## Crystals that contain oxygen: minimum direct gaps

Calculations with LDA in CP2K 2026.2 give the minimum direct gaps for the 9 crystals that contain oxygen in the table below. The atomic positions and cell shapes come from an earlier relaxation with PBEsol. The mean atomic mass is not a result of the calculations. It follows directly from the formula of each crystal.

| crystal | structure | mean atomic mass (u) | minimum direct gap (eV) |
|---|---|---|---|
| NiO2 | I4/m | 30 | 0.508 |
| CaTi2SnO6 | Fm-3m | 35 | 1.548 |
| Sc2CdO4 | spinel | 38 | 2.746 |
| AlGa2InO6 | R3 | 38 | 2.789 |
| MgTiGeO5 | Amm2 | 28 | 2.837 |
| YScIn2O6 | R3 | 46 | 2.845 |
| Mg2ZrTiO6 | I4mm | 28 | 2.905 |
| Sc2AlGaO6 | P-6m2 | 28 | 3.312 |
| La2AlGaO6 | P4/mmm | 47 | 3.381 |

We find no clear connection between the minimum direct gap and the mean atomic mass of these crystals. With minimum direct gaps of 2.837 eV and 2.845 eV, MgTiGeO5 and YScIn2O6 are almost alike in this respect, yet the mean atomic mass is 28 u for the one and 46 u for the other.

These calculations say nothing about whether each crystal can be made. Several are known only on paper.